A table of volume per atom and density of states near the Fermi level for crystals that contain phosphorus

The table below lists the volume per atom and density of states near the Fermi level of 8 crystals that contain phosphorus, calculated with PBEsol in Quantum ESPRESSO 7.5.

| crystal | volume per atom (Å³) | DOS within 0.2 eV of the Fermi level (states/eV per atom) |
|---|---|---|
| Ga4Sb2PN (R3m) | 21.8 | 0.173 |
| Ti2SnP (P6_3/mmc) | 17.5 | 0.788 |
| WP (P6_3/mmc) | 17.5 | 0.932 |
| Hf5P4C (R-3m) | 16.3 | 0.346 |
| AlP (rock salt) | 16.0 | 0.333 |
| Ru4SbP (P4mm) | 15.0 | 0.928 |
| WMoAsP3 (Cm) | 15.0 | 0.176 |
| B3SbP4 (P-4m2) | 14.7 | 0.195 |

In this table, volume per atom and density of states near the Fermi level show no clear relation. The density of states near the Fermi level ranges from 0.173 states/eV per atom for Ga4Sb2PN up to 0.932 states/eV per atom for WP.